VASP calculations with SCAN gave the densities of states near the Fermi level of the 8 crystals of space group P3m1 in the table. The calculations use structures relaxed previously with PBE. The mean atomic mass is not a calculated result but follows from the formula.

| crystal | DOS within 0.2 eV of the Fermi level (states/eV per atom) | mean atomic mass (u) |
|---|---|---|
| Si3Ge2SnC2 | 0.069 | 47 |
| Si4GeSnC4 | 0.123 | 35 |
| TaNbAsP | 0.178 | 95 |
| GeSn2Pb3 | 0.202 | 155 |
| SnPbBi2 | 0.272 | 186 |
| TaSi3Ge2C2 | 0.332 | 54 |
| Ti3Ge2SnC2 | 0.422 | 54 |
| NaNbO2 | 0.495 | 37 |

The table shows no clear relation between density of states near the Fermi level and mean atomic mass. The highest density of states near the Fermi level belongs to NaNbO2, at 0.495 states/eV per atom, and the lowest density of states near the Fermi level to Si3Ge2SnC2, at 0.069 states/eV per atom.